This section looks at 6 crystals that contain lead. For each of them, the formation energy, Poisson's ratio and longitudinal speed of sound were calculated with PBE, using GPAW.

```
crystal    structure  formation energy (eV/atom)  Poisson's ratio  longitudinal speed of sound (km/s)
Ge3PbSe4       Pm-3m                      -0.242           0.2266                                4.10
PbTe       rock salt                      -0.403           0.2406                                3.01
Ge3Pb           Cmcm                       0.143           0.2605                                3.55
CdPb3Se4       Pm-3m                      -0.505           0.2755                                3.28
Mg4SnPbO8      F-43m                      -2.073           0.3061                                6.24
LaSnPb2       P4/mmm                      -0.492           0.3094                                2.90
```

Looking at the formation energy, the two ends of the range are Ge3Pb with 0.143 eV/atom and Mg4SnPbO8 with -2.073 eV/atom. In most cases, a crystal with a higher formation energy has a lower Poisson's ratio. Ge3Pb departs from this tendency: its formation energy is higher than that of Ge3PbSe4 (0.143 eV/atom against -0.242 eV/atom), yet its Poisson's ratio is higher (0.2605 against 0.2266).